Consider 7 crystals that contain selenium. For each of them, shear modulus, longitudinal speed of sound, bulk modulus and band gap were calculated with PBEsol, using VASP 6.6.1, and the results are collected in the table.

<table>
<tr><th>crystal</th><th>structure</th><th>shear modulus (GPa)</th><th>longitudinal speed of sound (km/s)</th><th>bulk modulus (GPa)</th><th>band gap (eV)</th></tr>
<tr><td>CdSnTeSe</td><td>Pmm2</td><td>20.2</td><td>3.12</td><td>36.93</td><td>0.0</td></tr>
<tr><td>ZnHgSe2</td><td>P3m1</td><td>18.9</td><td>3.43</td><td>55.67</td><td>0.0</td></tr>
<tr><td>Mg3Zn3Te2Se4</td><td>Cm</td><td>17.7</td><td>4.08</td><td>50.13</td><td>1.4</td></tr>
<tr><td>Ba2SeS3</td><td>P1</td><td>13.3</td><td>3.65</td><td>39.02</td><td>1.0</td></tr>
<tr><td>Pb4TeSe2S</td><td>C2/m</td><td>28.6</td><td>3.31</td><td>51.95</td><td>0.3</td></tr>
<tr><td>ZnBe3Se2S2</td><td>R3m</td><td>48.0</td><td>6.13</td><td>82.04</td><td>1.6</td></tr>
<tr><td>Mg3ZnSe4</td><td>Cm</td><td>16.6</td><td>4.43</td><td>51.34</td><td>2.0</td></tr>
</table>

Among the crystals, 4 contain zinc. Their mean band gap is 1.2 eV, while that of the others is 0.4 eV. Band gap and longitudinal speed of sound tend to move together here, a larger band gap mostly coming with a higher longitudinal speed of sound. Against the tendency, Pb4TeSe2S combines a larger band gap than ZnHgSe2 (0.3 eV against 0.0 eV) with a longitudinal speed of sound that is lower (3.31 km/s against 3.43 km/s).